Logged here are 9 films that contain selenium with their work function and surface energy, computed at the LDA level using VASP.

```
crystal         crystal structure    film  work function (eV)  surface energy (J/m²)
AgSe(010)                    C2/c   6.2 Å               5.158                    0.8
LaSe(110)               rock salt   8.5 Å               2.792                    1.1
Pt2TeSeS2(010)                 Cm   5.6 Å               5.572                    1.1
PbSe(110)               rock salt   6.4 Å               4.531                    0.7
Pb2SeS(010)                  C2/m   6.3 Å               4.450                    0.7
Sb4Te5Se(110)                C2/m  10.7 Å               5.031                    0.5
CuBiSeO(100)               P4/nmm   5.8 Å               4.181                    0.7
TaPbSe2(11-20)              P-6m2   8.5 Å               4.368                    1.1
PdSe2(100)                   Pa-3  12.4 Å               5.088                    0.5
```

The work function is largest for Pt2TeSeS2(010) (5.572 eV) and smallest for LaSe(110) (2.792 eV). Sorting by work function does not bring the surface energy into any recognisable order here. Nearly matching work function values, 4.450 eV for Pb2SeS(010) and 4.368 eV for TaPbSe2(11-20), sit alongside a clear difference in surface energy, 0.7 J/m² against 1.1 J/m².